### Calculated minimum direct gaps for crystals of four elements

We run PBE+D3(BJ) calculations in ABINIT 10.8.3 on 16 crystals of four elements and collect their minimum direct gaps in the table below. Before these calculations, we relax the crystal structures with a different method, PBEsol. Unlike the other columns, the mean atomic mass follows from the formula rather than from the calculations.

| crystal | structure | minimum direct gap (eV) | mean atomic mass (u) |
|---|---|---|---|
| Al2Ga3As2P3 | Imm2 | 1.5 | 51 |
| Al4SbAs2P | I-4 | 1.1 | 51 |
| Mg2HgTe2Se | P3m1 | 0.7 | 97 |
| Al2Ga2B3As7 | I-4m2 | 0.6 | 54 |
| MgZnCd2O4 | Cm | 0.5 | 47 |
| CsRbClF | P4/mmm | 4.6 | 68 |
| CsNaGeCl6 | F-43m | 1.5 | 49 |
| Cs2SnPbI6 | P4/m | 0.8 | 135 |
| CsNaGeH6 | F-43m | 1.2 | 26 |
| K2SnPbO3 | C2 | 1.3 | 65 |
| Al4GaInP6 | C222 | 1.6 | 40 |
| Cs2BaSnI6 | P4/m | 1.6 | 128 |
| AlGa3In2N6 | P3m1 | 0.6 | 46 |
| CsAgClF | P4/mmm | 0.9 | 74 |
| Cs2AgSbCl6 | Fm-3m | 2.3 | 71 |
| CsNaGeBr6 | F-43m | 0.3 | 79 |

If we scan the minimum direct gap column, CsRbClF comes out on top and CsNaGeBr6 ends up at the bottom. Mean atomic mass goes up and down with no clear relation to minimum direct gap in these crystals.